### Values of volume per atom and density for crystals of space group Pm-3n

With r2SCAN in the unnamed code, the volume per atom and density were calculated for 8 crystals of space group Pm-3n, and the table collects the results. The column of mean atomic mass is derived from the formula rather than calculated.

```
crystal	volume per atom (Å³)	density (g/cm³)	mean atomic mass (u)
K	76.5	0.8	39.1
As	19.4	6.4	74.9
Cl	20.4	2.9	35.5
Tl	30.4	11.2	204.4
Na	37.7	1.0	23.0
Ca3Ti	34.4	2.0	42.0
Ir	14.8	21.6	192.2
W	16.1	18.9	183.8
```

On the whole, the volume per atom falls as the density rises, though not in every case. A counterexample is Tl, whose density of 11.2 g/cm³ is higher than the 6.4 g/cm³ of As, while its volume per atom, 30.4 Å³, is larger than the 19.4 Å³ found for As. Tl owes its greater density over As to the mass of its atoms: 204.4 u on average, compared with 74.9 u. Since density is mass per atom over volume per atom, this outweighs its larger volume per atom.